Given below: electron affinity, surface energy and minimum direct gap of 11 films that contain zinc. All values were calculated with PBEsol, using GPAW.

```
crystal           crystal structure    film  electron affinity (eV)  surface energy (J/m²)  minimum direct gap (eV)
Zn2GeO4(110)                  I-42d   5.0 Å                   5.464                  0.807                     2.45
Zn2Cd3S5(010)                    Cm   7.9 Å                   4.136                  0.438                     1.88
MgZn3O4(010)                     Cm   4.9 Å                   3.962                  1.185                     1.88
Ti3Zn2O8(0001)                 R-3m   4.7 Å                   3.916                  0.384                     2.61
ZnCdTe2(11-20)                  R3m   8.9 Å                   3.678                  0.273                     1.60
CaZnCdSb2(11-20)               P3m1   6.8 Å                   3.645                  0.557                     0.55
Zn6Te5Se(100)                    C2  12.7 Å                   3.644                  0.335                     1.58
MgZn3SeS3(010)                   Cm   9.7 Å                   3.579                  0.451                     2.51
CaZnF4(010)                    Cmmm   7.1 Å                   3.266                  0.434                     4.77
NaZnP(100)                   P4/nmm  10.0 Å                   3.218                  0.623                     0.59
ZnS(11-20)                   P6_3mc   3.8 Å                   3.182                  0.423                     3.03
```

- Zn2GeO4(110) has the largest electron affinity in the table, 5.464 eV, and ZnS(11-20) the smallest, 3.182 eV.
- There is no clear relation between the surface energy and the electron affinity of these crystals.
- Mean electron affinity: 4.447 eV for the 3 crystals that contain oxygen, 3.543 eV for the rest.